## Fermi velocity and density of states near the Fermi level computed for crystals that contain niobium

The table lists the Fermi velocity and density of states near the Fermi level of 12 crystals that contain niobium. All values were calculated with revPBE in FLEUR MaX-R8.1. The crystal structures were relaxed beforehand with PBE.

| crystal | mean Fermi velocity (×10⁵ m/s) | DOS within 0.2 eV of the Fermi level (states/eV per atom) |
|---|---|---|
| TaNb2 (Fmmm) | 4.62 | 1.460 |
| NbP (zinc blende) | 2.91 | 1.082 |
| NbBiTe2 (P-3m1) | 3.32 | 0.939 |
| NbCu (P4/mmm) | 5.31 | 0.860 |
| NbP (rock salt) | 6.60 | 0.763 |
| TiNbSi2 (Pmmm) | 4.51 | 0.602 |
| NbSi (Cmmm) | 7.16 | 0.523 |
| ScNbTe2 (P-3m1) | 2.65 | 0.488 |
| NbAl (Cmmm) | 5.16 | 0.478 |
| NbC (P6_3/mmc) | 5.81 | 0.464 |
| NbP (WC type) | 2.94 | 0.270 |
| NbN (NiAs type) | 4.58 | 0.202 |

Within this table, the density of states near the Fermi level and the Fermi velocity show no evident correlation. NbSi shows the highest Fermi velocity in the table, with 7.16 ×10⁵ m/s. ScNbTe2 lies at the other end, with 2.65 ×10⁵ m/s.